In this example, VASP and PBE+U were used to calculate the net spin moments per atom for 8 crystals that contain oxygen, and the results are collected in the table below. Unlike the other columns, the mean atomic mass comes from the formula alone, not from the calculations.

```
crystal,structure,mean atomic mass (u),net moment per atom (μB)
BaBe2FeO4,P-62c,34.4,0.500
Ca2YV3O8,P-1,32.1,0.429
Zn2CoSe2O9,P2_1/m,35.1,0.214
NbMnAgO4,P4_122,45.7,0.000
NaLiMn4O8,Pmmn,27.0,1.000
Cs4Rb2Mn2O5,C2/m,68.6,0.000
Ca2CoReO6,P2_1/c,42.1,0.200
K2Co6O7,Pnnm,36.3,0.000
```

One trend stands out: when the mean atomic mass is higher, the net spin moment per atom is in most cases smaller. Looking closely, BaBe2FeO4 and Ca2YV3O8 do not fit the pattern. The mean atomic mass is 34.4 u for BaBe2FeO4 and 32.1 u for Ca2YV3O8, while the net spin moment per atom is 0.500 μB for BaBe2FeO4 and 0.429 μB for Ca2YV3O8, so the net spin moment per atom of BaBe2FeO4 is larger.